Below are band gap, mean nearest-neighbour distance and density of states near the Fermi level of 14 sheets that contain bromine. All values were calculated with PBE+D3(BJ) in VASP.

| crystal | form | band gap (eV) | mean nearest-neighbour distance (Å) | DOS within 0.2 eV of the Fermi level (states/eV per atom) |
|---|---|---|---|---|
| VBrClO | 2 layers | 0.0 | 2.134 | 0.3 |
| Y2BBr2N | single layer | 0.0 | 2.192 | 0.3 |
| NbBrN | parallel, Br over N | 0.0 | 2.279 | 1.2 |
| Ti2Br3Cl3 | single layer | 0.0 | 2.448 | 0.8 |
| MoPBr | 4 layers | 0.0 | 2.492 | 0.4 |
| VAsBr | single layer | 0.0 | 2.511 | 1.0 |
| NbVAs2Br2 | 2 layers | 0.0 | 2.533 | 0.7 |
| TiBr3 | single layer | 0.0 | 2.544 | 0.8 |
| PtBrCl | parallel, Br over Br | 0.0 | 2.569 | 1.9 |
| Hg2PBr | 2 layers | 0.0 | 2.579 | 0.1 |
| TaAsBr | 3 layers | 0.0 | 2.606 | 1.0 |
| ZrTiBr2 | parallel, Br over a hollow | 0.0 | 2.686 | 0.6 |
| AuBiAsBr | single layer | 0.0 | 2.803 | 0.1 |
| LaBr2 | 4 layers | 0.0 | 3.034 | 1.5 |

- Mean nearest-neighbour distance spans from 2.134 Å for VBrClO to 3.034 Å for LaBr2.
- Mean nearest-neighbour distance and density of states near the Fermi level are not clearly related here.
- PtBrCl and Hg2PBr have nearly equal mean nearest-neighbour distance (2.569 Å, 2.579 Å) but clearly different density of states near the Fermi level (1.9 states/eV per atom, 0.1 states/eV per atom).